Calculated band gap and elastic constant C12: crystals that contain phosphorus

Here we have 10 crystals that contain phosphorus, and for each one the table lists the band gap and elastic constant C12, all calculated with PBEsol in VASP 6.6.1.

\begin{tabular}{lrrr}
\hline
crystal & structure & band gap (eV) & C12 (GPa) \\
\hline
Al3Sb2P & P3m1 & 0.270 & 38.22 \\
CaLiGaP2 & I-4m2 & 0.449 & 14.23 \\
Rh2P & antifluorite & 0.000 & 120.69 \\
SnP3 & R-3m & 0.000 & 37.04 \\
Ga4Sb2AsP & P3m1 & 0.000 & 41.70 \\
NaMgP & P4/nmm & 1.621 & 6.56 \\
GaBSbP & P3m1 & 0.564 & 48.84 \\
Ga3CuP2Te2 & P-4m2 & 0.283 & 29.86 \\
Ga2In3P5 & I-4m2 & 0.860 & 30.37 \\
InPt5P & P4/mmm & 0.000 & 235.34 \\
\hline
\end{tabular}

Most of the time, the crystal with the larger band gap is the one with the lower elastic constant C12. Take GaBSbP and SnP3, though. The band gap of GaBSbP is larger, 0.564 eV to 0.000 eV, but its elastic constant C12, at 48.84 GPa, is higher than the 37.04 GPa of SnP3. Of all the crystals here, InPt5P gives the highest elastic constant C12, 235.34 GPa, and NaMgP the lowest elastic constant C12, 6.56 GPa.